Density and minimum direct gap of crystals of space group R3m: calculated values

This table gathers density and minimum direct gap for 17 crystals of space group R3m. All of them came from PBE calculations run in VASP.

```
crystal      density (g/cm³)  minimum direct gap (eV)
CsClO3                  3.33                      5.4
RbClO3                  2.87                      5.4
Li2HN                   1.43                      2.6
BaSrTi2O6               5.35                      2.4
MgGa2O4                 5.06                      2.3
KLuTeS                  5.23                      2.1
MgZn4SeS4               3.83                      1.7
Mg4TeSe3                3.34                      1.5
KNbS3                   3.14                      1.4
Al5Ga2As5P2             3.70                      1.1
AgGaS2                  5.12                      0.9
AlInB2N4                4.81                      0.8
MgCd4Se5                4.94                      0.7
GeSnTe2                 6.06                      0.6
Li4CuAgSb2              5.35                      0.4
Sn4PbTe4S               6.38                      0.2
ZnHgSeS                 6.21                      0.2
```

Broadly, the crystals with the larger minimum direct gaps were those with the lower densities. A counterexample came from BaSrTi2O6 and Al5Ga2As5P2: with 2.4 eV the minimum direct gap of BaSrTi2O6 was larger than the 1.1 eV of Al5Ga2As5P2, but its density of 5.35 g/cm³ was higher than 3.70 g/cm³.